## Formation energy, Debye temperature, elastic constant C13 and elastic constant C33 for a set of crystals that contain zinc

Using UPET 0.3.1 with PET-MAD-S 1.6, we obtained the formation energy, Debye temperature, elastic constant C13 and elastic constant C33 of 12 crystals that contain zinc, listed below. Whether each of these crystals can actually be made is not settled by such calculations, and some are known only on paper.

```
crystal,structure,formation energy (eV/atom),elastic Debye temperature (K),C13 (GPa),C33 (GPa)
K2ZnCdP2,P-6m2,-0.523,307.92,12,47.0
MgZnCd2Te4,P-4m2,-0.707,178.48,33,53.8
ZnAg2SiS4,I-4,-0.639,226.12,54,69.6
ZnSn2Te3,P-3m1,-0.255,168.34,31,70.8
Zn2Cd3HgTe6,P3m1,-0.502,156.22,27,77.0
Mg2Zn2TeSe3,P3m1,-1.030,243.12,29,96.3
Zn4HgS5,I-4m2,-0.854,287.68,59,96.6
HfZnP2,R3m,-0.549,212.20,48,104.3
Zn3Cd3Se2S4,P3m1,-0.852,245.29,43,112.8
Zn3Cd5SeS7,R3m,-0.863,240.66,43,113.7
ScZn2Te3F,P-6m2,-1.176,191.92,42,116.7
Zn3Cd2SeS4,R3m,-0.890,265.21,42,120.9
```

The elastic constant C33 and the formation energy broadly move in opposite directions: where the elastic constant C33 is higher, the formation energy is mostly lower. An exception appears for Zn2Cd3HgTe6 and MgZnCd2Te4, where Zn2Cd3HgTe6 has the higher elastic constant C33 (77.0 GPa against 53.8 GPa) but a higher formation energy (-0.502 eV/atom against -0.707 eV/atom). For the 4 crystals that contain selenium, the formation energy averages -0.909 eV/atom. The other crystals average -0.651 eV/atom.